**Densities of states near the Fermi level of crystals that contain chromium**

Below are densities of states near the Fermi level for 20 crystals that contain chromium. The values come from r2SCAN calculations run in VASP 6.6.1. The mean atomic mass is not a calculated result. It follows from the formula.

| crystal | mean atomic mass (u) | DOS within 0.2 eV of the Fermi level (states/eV per atom) |
|---|---|---|
| CrO2 (P4_2/mnm) | 28 | 0.169 |
| NbCrSi3C5 (P3m1) | 29 | 0.263 |
| Cr2AlB (P6_3/mmc) | 35 | 0.793 |
| Cr4BC (I422) | 38 | 0.772 |
| Cr2N (P-31m) | 39 | 0.993 |
| Cr5AlSi4 (P4/mmm) | 40 | 0.532 |
| CrP (Pnma) | 41 | 0.737 |
| CrMoC2 (P-3m1) | 43 | 0.433 |
| Cr3GaO (Pm-3m) | 48 | 0.771 |
| Cr3TlB4 (Pmmm) | 50 | 0.509 |
| VCrWN3 (P3m1) | 55 | 0.626 |
| CrWMoN3 (P3m1) | 62 | 0.702 |
| HfCrN2 (P-3m1) | 65 | 0.260 |
| TaCrN2 (Imm2) | 65 | 0.527 |
| MnCr3GaIn (P4mm) | 66 | 0.741 |
| TaCrAlC (P-3m1) | 68 | 0.389 |
| TaCrMo2P4 (Pmm2) | 69 | 0.436 |
| Cr5W3 (Cmm2) | 101 | 0.616 |
| Cr3NiBi4 (P-3m1) | 131 | 0.434 |
| CrW4 (R-3m) | 157 | 0.476 |

No clear link between mean atomic mass and density of states near the Fermi level appears here.